**A table of mean nearest-neighbour distance, density and density of states near the Fermi level for crystals that contain bismuth**

The table lists the mean nearest-neighbour distance, density and density of states near the Fermi level of 9 crystals that contain bismuth. All values were calculated with r2SCAN in VASP 6.6.1.

```
crystal              mean nearest-neighbour distance (Å)  density (g/cm³)  DOS within 0.2 eV of the Fermi level (states/eV per atom)
AuHg2Bi (F-43m)                                   3.1522             13.9                                                       0.52
La2Bi (I4/mmm)                                    3.3722              7.8                                                       1.24
CuPdSnBi (P3m1)                                   2.6872             10.0                                                       0.37
Cu3Bi (Pmmn)                                      2.5611             10.3                                                       0.36
CuAgSnBi (P3m1)                                   2.7107              9.2                                                       0.36
PtBi2 (CdI2 type)                                 2.7712             12.2                                                       0.58
BaCaPd4Bi4 (I4/mmm)                               2.9459              9.0                                                       0.45
AuSn2Bi2 (C222)                                   2.9528             10.1                                                       0.51
Ba2Bi (I4/mmm)                                    3.6265              5.9                                                       0.45
```

The density of states near the Fermi level mostly goes up with the mean nearest-neighbour distance. Ba2Bi and PtBi2 go against this. Ba2Bi has the larger mean nearest-neighbour distance (3.6265 Å against 2.7712 Å), yet its density of states near the Fermi level is lower (0.45 states/eV per atom against 0.58 states/eV per atom). In the table, 3 crystals contain copper. Their mean density of states near the Fermi level is 0.36 states/eV per atom, compared with 0.62 states/eV per atom for the rest.